The table lists the formation energy and volume per atom of 15 crystals of space group Pmm2, as calculated with SevenNet-0 in SevenNet.

| crystal | formation energy (eV/atom) | volume per atom (Å³) |
|---|---|---|
| Co3Cu3Sn2 | 0.055 | 13.504 |
| Co3Ir | 0.041 | 11.714 |
| In4Ni6AgPd | -0.046 | 16.660 |
| MnFeCo2Pt4 | -0.149 | 13.834 |
| Ga2In2SbAsP2 | -0.224 | 26.372 |
| NiPdSiGe | -0.343 | 13.887 |
| TiSnPb2S6 | -0.632 | 26.070 |
| TaNbP2 | -0.925 | 16.078 |
| LaTaPb2O6 | -2.300 | 18.069 |
| CaTi2PbO6 | -2.769 | 13.730 |
| Ta3NbO10 | -2.771 | 12.817 |
| BaZr2GeO6 | -2.803 | 15.067 |
| BaZr2SnO6 | -2.854 | 15.373 |
| BaZr2PbO6 | -2.862 | 15.367 |
| Ba2HfTiO6 | -3.272 | 14.195 |

No clear relation between formation energy and volume per atom is seen in this table. When one element is replaced by the next one down its group, the volume per atom does not change in one direction throughout: BaZr2GeO6 15.067 Å³, BaZr2SnO6 15.373 Å³, BaZr2PbO6 15.367 Å³. Among the listed crystals, 3 contain cobalt. Their mean volume per atom is 13.017 Å³, against 16.974 Å³ for the others.